In this exercise we look at 15 crystals of space group Cmcm. For each one, the formation energy and maximum zone-centre phonon frequency without LO shift were calculated with PET-OMAD-S, using UPET 0.3.1.

| crystal | formation energy (eV/atom) | max. phonon at Γ, no LO shift (cm⁻¹) |
|---|---|---|
| LaPt | -1.167 | 114.7 |
| AgAu2Sn | -0.073 | 154.7 |
| CaSn | -0.704 | 181.0 |
| Cu2AuSn | -0.046 | 186.0 |
| ZrPt | -1.094 | 188.9 |
| K2AgP | -0.339 | 297.6 |
| AgHgS | 0.102 | 304.4 |
| AgAuS | 0.073 | 324.1 |
| Li2RuSb2 | -0.175 | 326.8 |
| ZrSi | -1.029 | 393.5 |
| Hg2PbP2 | 0.081 | 464.6 |
| TiNb2N3 | -1.527 | 695.6 |
| VPb3N3 | 0.159 | 708.1 |
| AlMoB | -0.483 | 753.4 |
| Mg3VN3 | -0.901 | 840.8 |

Reading down the formation energy column, VPb3N3 has the highest value at 0.159 eV/atom, and TiNb2N3 has the lowest at -1.527 eV/atom. There is no obvious tendency linking formation energy and maximum zone-centre phonon frequency without LO shift among these crystals. Splitting the table helps here. The 3 crystals that contain gold average -0.015 eV/atom in formation energy, while the rest average -0.590 eV/atom.